Calculated values of minimum direct gap, elastic constant C13, elastic constant C33 and bulk modulus are given below for 10 crystals that contain oxygen. All calculations used PBEsol and were run in Quantum ESPRESSO.

| crystal | structure | minimum direct gap (eV) | C13 (GPa) | C33 (GPa) | bulk modulus (GPa) |
|---|---|---|---|---|---|
| RbClO4 | P4_2/nmc | 5.6 | 5.26 | 33.35 | 14 |
| CaTa2O6 | P-31m | 4.2 | 59.63 | 107.06 | 112 |
| CdSO4 | I-4 | 4.1 | 11.45 | 13.31 | 12 |
| HfZnO3 | R3c | 3.6 | 122.66 | 250.03 | 182 |
| Na2InH4ClO4 | P4/nmm | 3.4 | 25.34 | 38.82 | 30 |
| ZrSi2SnO8 | I-4m2 | 2.8 | 146.79 | 452.27 | 209 |
| Ca2SO | P4/mmm | 2.2 | 32.03 | 164.43 | 76 |
| CaNbNO2 | P4mm | 1.9 | 86.75 | 86.54 | 102 |
| Li3BiO4 | I-42m | 1.4 | 51.51 | 73.70 | 59 |
| CuRhO2 | R-3m | 1.0 | 171.90 | 424.03 | 188 |

ZrSi2SnO8 shows the highest bulk modulus in the table, at 209 GPa, whilst CdSO4 shows the lowest, at 12 GPa. The data suggest that the bulk modulus is generally higher for crystals with a higher elastic constant C33. Compare Ca2SO with CaTa2O6: elastic constant C33 164.43 GPa against 107.06 GPa, bulk modulus 76 GPa against 112 GPa. Here the higher elastic constant C33 comes with a lower bulk modulus, contrary to the tendency. Whether each of these crystals can actually be prepared is not shown by such calculations, and some of them are purely hypothetical.